In this experiment the change in volume per atom, maximum gap near the Fermi level and distance to the site's neighbours of 12 point defects in crystals that contain selenium were computed with PBE, and the unnamed code was used for all runs. The table collects the results.

```
crystal,crystal structure,defect,change in volume (%),max. gap near the Fermi level (eV),mean distance to neighbours (Å)
Mg4ZnHgSe2S4,Cm,"N-doped, cell of 24 atoms",-4.7,1.536,2.023
Zn3Be2Te3Se2,R3m,"P-doped, cell of 30 atoms",-3.2,0.820,2.300
Na3SbSeS3,R3m,"Mo-doped, cell of 32 atoms",-1.3,1.360,2.286
Zn3Hg2PbSe6,Cm,8.33% As,-0.2,0.895,2.481
Pb5Se3S2,C2/m,"Bi-doped, cell of 30 atoms",-0.1,0.336,2.952
BiSbTe2Se,P-1,"Cl-doped, cell of 30 atoms",0.1,0.335,2.978
MgZnSe2,P3m1,11.1% Ga,0.4,1.379,2.574
Pb4TeSeS2,R3m,"Br-doped, cell of 32 atoms",1.1,0.436,3.246
AlGaCu2Se4,I-4,"Te-doped, cell of 32 atoms",1.5,0.379,2.586
Cd3SeS2,I-4m2,"Br-doped, cell of 30 atoms",2.0,0.807,2.909
MgCdSe2,P3m1,"I-doped, cell of 36 atoms",2.8,1.293,3.030
Ge4SeS3,Cm,"Ga-doped, cell of 32 atoms",6.5,0.495,2.850
```

The distance to the site's neighbours and the change in volume per atom move mostly in the same direction: a larger distance to the site's neighbours usually goes with a larger change in volume per atom. Br-doped Pb4TeSeS2 and Ga-doped Ge4SeS3 go against this tendency: Br-doped Pb4TeSeS2 has the larger distance to the site's neighbours (3.246 Å against 2.850 Å), yet its change in volume per atom is smaller, 1.1 % against 6.5 %.

The change in volume per atom spans from -4.7 % for N-doped Mg4ZnHgSe2S4 to 6.5 % for Ga-doped Ge4SeS3. For the 4 crystals that contain zinc, the change in volume per atom averages -1.9 %. The others average 1.6 %.